The 12 sheets that contain sulfur in the table below were treated with PBE in VASP, and their calculated effective hole mass, minimum direct gap, mean nearest-neighbour distance and ionisation energy are listed.

| crystal | hole mass (mₑ) | minimum direct gap (eV) | mean nearest-neighbour distance (Å) | ionisation energy (eV) |
|---|---|---|---|---|
| Hf2SnSeS5 | 0.290 | 1.27 | 2.5581 | 6.3 |
| Zr2SeS3 | 0.235 | 0.89 | 2.5951 | 6.2 |
| Mg2GeSe6S | 0.626 | 1.48 | 2.4563 | 6.1 |
| ZrTiPt2S8 | 0.617 | 0.67 | 2.4357 | 6.0 |
| Hf3Se2S4 | 0.219 | 1.10 | 2.5728 | 6.0 |
| Hf2TiSeS5 | 0.220 | 0.43 | 2.5000 | 5.9 |
| Zr2TiSe2S4 | 0.181 | 0.46 | 2.5288 | 5.8 |
| Hf2TiSe2S4 | 0.178 | 0.39 | 2.5200 | 5.8 |
| Zr2Se3S | 0.188 | 0.60 | 2.6496 | 5.8 |
| SiPS3 | 0.706 | 1.72 | 2.1273 | 5.5 |
| WMoTe2S2 | 4.384 | 1.44 | 2.5430 | 4.9 |
| ReMoS4 | 1.089 | 0.63 | 2.3967 | 4.7 |

The largest minimum direct gap in the table is that of SiPS3 (1.72 eV), and the smallest is that of Hf2TiSe2S4 (0.39 eV). A larger minimum direct gap is, on the whole, accompanied by a larger effective hole mass. Hf2SnSeS5 and ReMoS4 depart from this pattern: with 1.27 eV against 0.63 eV, Hf2SnSeS5 has the larger minimum direct gap, yet its effective hole mass of 0.290 mₑ is smaller than the 1.089 mₑ found for ReMoS4. Crystals that contain titanium, of which there are 4, show a mean minimum direct gap of 0.49 eV, against 1.14 eV for the rest of the table.